For 6 crystals that contain silicon the effective electron mass, band gap and effective hole mass were computed with LDA, using GPAW with local orbitals, and the results are listed below. For the structures themselves, a relaxation with PBEsol was done first, and these calculations start from it. The mean atomic mass is listed for reference. It is fixed by the formula rather than computed.

```
crystal,structure,mean atomic mass (u),electron mass (mₑ),band gap (eV),hole mass (mₑ)
Si3SnO8,C2/m,27.58,0.376,3.086,1.33
SiGeN2O,Cm,28.95,0.492,3.785,1.68
Si2GeSnO8,P-1,31.29,0.316,2.219,1.35
SiGe2SnO8,P-1,35.00,0.252,1.523,1.35
MgAg2SiS4,I-4,49.55,0.209,1.581,1.05
MgAg2SiTe4,I-4,97.32,0.085,0.692,0.21
```

On the whole, the effective hole mass rises along with the effective electron mass: where the effective electron mass is larger, the effective hole mass is usually larger too. Si3SnO8 goes against this. Its effective electron mass is larger than that of SiGe2SnO8 (0.376 mₑ against 0.252 mₑ), yet its effective hole mass is smaller (1.33 mₑ against 1.35 mₑ). The effective hole mass is largest for SiGeN2O, with 1.68 mₑ, and smallest for MgAg2SiTe4, with 0.21 mₑ.